Data: change in volume per atom, gap between filled and empty levels and distance to the site's neighbours of 8 bismuth-doped crystals that contain arsenic, each value calculated in VASP with PBEsol.

| crystal | crystal structure | defect | change in volume (%) | gap between filled and empty levels (eV) | mean distance to neighbours (Å) |
|---|---|---|---|---|---|
| ZnSiAs2 | I-42d | Bi-doped, cell of 32 atoms | 3.15 | 0.000 | 2.74 |
| GaAs | zinc blende | Bi-doped, cell of 32 atoms | 2.15 | 0.186 | 2.65 |
| Al2GaIn3As6 | P3m1 | Bi-doped, cell of 36 atoms | 1.57 | 0.000 | 2.80 |
| Al2AsP | R3m | Bi-doped, cell of 52 atoms | 1.24 | 1.095 | 2.64 |
| GaAlAs2 | Cm | Bi-doped, −0.8% biaxial strain in the (100) plane, cell of 32 atoms | 1.00 | 0.538 | 2.62 |
| AlB2Sb2As | P3m1 | Bi-doped, cell of 24 atoms | 1.00 | 0.469 | 2.37 |
| Zn2Sn2Sb3As | C2 | Bi-doped, cell of 32 atoms | 0.55 | 0.000 | 2.81 |
| Al4SbAs3 | Pmm2 | Bi-doped, cell of 32 atoms | 0.49 | 0.613 | 2.68 |

In most cases, a crystal whose gap between filled and empty levels is larger has a smaller distance to the site's neighbours. An exception: Bi-doped Al2AsP, with a larger gap between filled and empty levels than Bi-doped AlB2Sb2As (1.095 eV against 0.469 eV), has a distance to the site's neighbours of 2.64 Å, which is larger than the 2.37 Å of Bi-doped AlB2Sb2As.